We calculated the minimum direct gaps of 11 crystals of space group R3m with PBEsol+D3(BJ). The calculations were run in Quantum ESPRESSO. The results are in the table. The relaxation of the structures was done beforehand, with PBEsol. Unlike the other columns, the mean atomic mass is not calculated. It is taken from the formula.

```
crystal    mean atomic mass (u)  minimum direct gap (eV)
RbGeI3                   107.76                     0.29
Zn2TeSe                   84.33                     0.51
Al7SbAs5P                 51.16                     0.69
AlB4As4N                  38.39                     0.94
InGaZnO4                  44.85                     1.18
Ca2Zn3O5                  35.63                     1.27
Mg2Zn3O5                  32.47                     1.30
Zn7Se3S4                  58.77                     1.39
Mg2TeSe                   63.80                     1.65
AlB4P4N                   20.81                     1.88
AlBN2                     16.45                     3.83
```

Of all the crystals, AlBN2 has the largest minimum direct gap (3.83 eV). RbGeI3 has the smallest minimum direct gap (0.29 eV). There is a trend in the table. Crystals with a higher mean atomic mass tend to have a smaller minimum direct gap. Compare Mg2TeSe with AlB4As4N. The mean atomic mass is higher for Mg2TeSe (63.80 u) than for AlB4As4N (38.39 u). But the minimum direct gap of Mg2TeSe (1.65 eV) is larger than that of AlB4As4N (0.94 eV). Zn7Se3S4 and InGaZnO4 do not follow the trend either. The minimum direct gap of Zn7Se3S4 (1.39 eV) is larger than the minimum direct gap of InGaZnO4 (1.18 eV). This is even though the mean atomic mass of Zn7Se3S4 (58.77 u) is higher than that of InGaZnO4 (44.85 u).